Crystals of space group P3m1 that contain sulfur and their calculated transverse speed of sound, elastic constant C33, elastic constant C13 and lattice parameter a

We computed the transverse speed of sound, elastic constant C33, elastic constant C13 and lattice parameter a of 17 crystals of space group P3m1 that contain sulfur with PBEsol in GPAW. The values are listed below.

| crystal | transverse speed of sound (km/s) | C33 (GPa) | C13 (GPa) | a (Å) |
|---|---|---|---|---|
| Hg4TeS3 | 1.3 | 85.4 | 39.12 | 4.2695 |
| Hg4Se3S | 1.3 | 84.0 | 38.25 | 4.3022 |
| MgHg2Te2S | 1.4 | 70.2 | 30.69 | 4.4489 |
| Cd3Hg3Se5S | 1.5 | 84.0 | 38.74 | 4.2910 |
| Cd2TeS | 1.6 | 81.3 | 35.31 | 4.3377 |
| Cd2HgSeS2 | 1.6 | 91.0 | 41.70 | 4.1918 |
| Mg2HgTe2S | 1.6 | 68.3 | 28.12 | 4.4003 |
| ZnHgSeS | 1.7 | 119.3 | 43.35 | 4.0218 |
| Zn2Hg2SeS3 | 1.8 | 120.8 | 45.59 | 4.0079 |
| MgCdHgS3 | 1.8 | 91.2 | 42.46 | 4.1020 |
| CdSn2Se2S | 2.0 | 81.6 | 50.56 | 4.1036 |
| Zn2CdHgS4 | 2.1 | 127.7 | 47.54 | 3.9401 |
| Zn3Cd3Se2S4 | 2.1 | 118.5 | 44.27 | 4.0049 |
| Zn2TeS | 2.3 | 121.7 | 35.45 | 4.0342 |
| CuAsS2 | 2.9 | 156.2 | 63.95 | 3.6771 |
| Zn2BeSeS2 | 2.9 | 158.2 | 45.83 | 3.7360 |
| Zn3BeSeS3 | 3.0 | 161.6 | 44.90 | 3.7413 |

The largest lattice parameter a in the table belongs to MgHg2Te2S, with 4.4489 Å, and the smallest lattice parameter a to CuAsS2, with 3.6771 Å. In most cases, a larger lattice parameter a goes together with a lower elastic constant C33. Zn2TeS is an exception to this trend: its lattice parameter a is larger than that of Zn3Cd3Se2S4 (4.0342 Å against 4.0049 Å), yet its elastic constant C33 is higher (121.7 GPa against 118.5 GPa). The 5 crystals that contain tellurium have a mean lattice parameter a of 4.2981 Å, compared with 4.0100 Å for the remaining crystals.